In this exercise we examine 7 films that contain silicon. The table reports their band gap, ionisation energy and electron affinity, each calculated with vdW-DF-cx as implemented in SIESTA. All structures entered the calculations in the form obtained from an earlier relaxation with PBE.

```
crystal         crystal structure             film  band gap (eV)  ionisation energy (eV)  electron affinity (eV)
Y2Si2O7(110)                 C2/m           10.8 Å            4.3                     6.2                    1.87
Si2N2O(010)                Cmc2_1           11.1 Å            3.0                     6.6                    3.67
SiGeO4(001)                P2_1/c            9.4 Å            2.5                     7.1                    4.61
SiGe(100)                    Pmma  4.0 Å, H-capped            2.2                     5.1                    2.85
Si2Ge(001)                   C2/m  3.8 Å, H-capped            2.0                     5.0                    3.02
ZnSiN2(11-20)                 R3m            7.6 Å            1.3                     5.5                    4.21
Al4SiC2(11-20)               R-3m            3.6 Å            0.7                     4.3                    3.65
```

The highest ionisation energy in the table belongs to SiGeO4(001) (7.1 eV), the lowest to Al4SiC2(11-20) (4.3 eV). A higher ionisation energy is generally accompanied by a larger band gap in this table. One exception is SiGeO4(001). Its ionisation energy of 7.1 eV exceeds the 6.2 eV of Y2Si2O7(110), while its band gap, at 2.5 eV, is smaller than that of Y2Si2O7(110), at 4.3 eV. The 3 crystals that contain oxygen have a mean ionisation energy of 6.6 eV, the others one of 5.0 eV.